# Computed density and mean nearest-neighbour distance for crystals that contain antimony

For 9 crystals that contain antimony, the table gives the density and mean nearest-neighbour distance, all calculated in CP2K at the PBE+D3(BJ) level.

```
crystal       structure  density (g/cm³)  mean nearest-neighbour distance (Å)
InSb             P4/nmm             6.97                               3.0292
GaSb               Cmcm             6.81                               2.8541
GaAlSb2            R-3m             6.01                               2.8493
ZnGaHgSb2          P2/m             7.57                               2.8354
SrZn2Sb2          P-3m1             5.72                               2.8267
GaInSb2           P-4m2             5.52                               2.7254
Sr4Sn2BiSbP4       I4mm             5.02                               2.6873
In2SbP            P-4m2             5.23                               2.6580
GaSbP2            P-4m2             4.31                               2.4523
```

The density ranges from 4.31 g/cm³ for GaSbP2 up to 7.57 g/cm³ for ZnGaHgSb2. On the whole, a larger mean nearest-neighbour distance goes along with a higher density in this table.

GaSb doesn't follow this tendency: its mean nearest-neighbour distance is larger than that of ZnGaHgSb2 (2.8541 Å against 2.8354 Å), yet its density is lower (6.81 g/cm³ against 7.57 g/cm³). On average, the density is 4.85 g/cm³ for the 3 crystals that contain phosphorus and 6.43 g/cm³ for the rest. GaAlSb2 and ZnGaHgSb2 nearly match in mean nearest-neighbour distance (2.8493 Å and 2.8354 Å), while their values of density, 6.01 g/cm³ and 7.57 g/cm³, are clearly apart.